Calculated minimum direct gaps of crystals that contain nitrogen

The table lists the minimum direct gaps of 11 crystals that contain nitrogen, as calculated with HSE03 in VASP. The geometries used here had been relaxed with PBE. No calculation is required for the mean atomic mass, which is determined by the formula.

```
crystal       structure  mean atomic mass (u)  minimum direct gap (eV)
AlNO4            P6_3mc                 17.50                    6.088
AlBN2               R3m                 16.45                    4.885
ScAlN2             P3m1                 24.99                    4.237
AlGa5N6            P31m                 38.30                    3.136
GaN         zinc blende                 41.87                    2.568
La3Sn2N3O4         Immm                 63.35                    2.523
La3Si2N3O4         Immm                 48.24                    2.375
ScAlN2             Pmmn                 24.99                    1.832
YScAl2N4           Pmm2                 30.48                    1.827
ZrRuN2             R-3m                 55.08                    1.652
La3Ge2N3O4         Immm                 55.67                    1.632
```

Where the minimum direct gap is larger, the mean atomic mass is, as a rule, lower. This tendency is not followed by GaN and ScAlN2 (Pmmn). Although GaN has the larger minimum direct gap (2.568 eV against 1.832 eV), its mean atomic mass is higher (41.87 u against 24.99 u). La3Sn2N3O4 and YScAl2N4 also depart from the tendency. Although a larger minimum direct gap is found for La3Sn2N3O4 (2.523 eV against 1.827 eV), its mean atomic mass is higher, with 63.35 u against 30.48 u for YScAl2N4. When the 6 crystals that contain aluminium are taken separately, their mean minimum direct gap is 3.667 eV, against 2.150 eV for all others.